# Work function, density of states near the Fermi level, energy above the bulk and layer spacing of sheets that contain tin

For 9 sheets that contain tin we calculated the work function, density of states near the Fermi level, energy above the bulk and layer spacing with LDA, using SIESTA 5.4.2, and the results are collected in the following table.

```
crystal        form  work function (eV)  DOS within 0.2 eV of the Fermi level (states/eV per atom)  energy above the bulk (J/m²)  layer spacing (Å)
CuSn3O4    2 layers               4.757                                                        0.2                          0.43              4.604
TaSnSe4    2 layers               5.619                                                        0.4                          0.35              5.819
TaSnS4     2 layers               5.756                                                        0.4                          0.33              5.471
Hf3SnSe8   2 layers               5.933                                                        0.2                          0.30              5.993
TiSnSe3S   3 layers               5.938                                                        0.3                          0.27              5.876
TiSnSe4    3 layers               5.999                                                        0.3                          0.27              5.873
TiSnSe2S2  2 layers               6.037                                                        0.3                          0.34              5.777
HfSnSe2S2  2 layers               6.069                                                        0.2                          0.26              5.879
ZrSnSe2S2  2 layers               6.122                                                        0.2                          0.21              5.949
```

The work function spans from 4.757 eV for CuSn3O4 to 6.122 eV for ZrSnSe2S2. Crystals with a larger work function mostly have a lower energy above the bulk. The tendency does not hold everywhere. Compare TiSnSe2S2 and Hf3SnSe8: the work function is 6.037 eV for TiSnSe2S2 and 5.933 eV for Hf3SnSe8, while the energy above the bulk is 0.34 J/m² for TiSnSe2S2 and 0.30 J/m² for Hf3SnSe8, so the energy above the bulk of TiSnSe2S2 is higher. The 5 crystals that contain sulfur have a mean work function of 5.984 eV, the others one of 5.577 eV.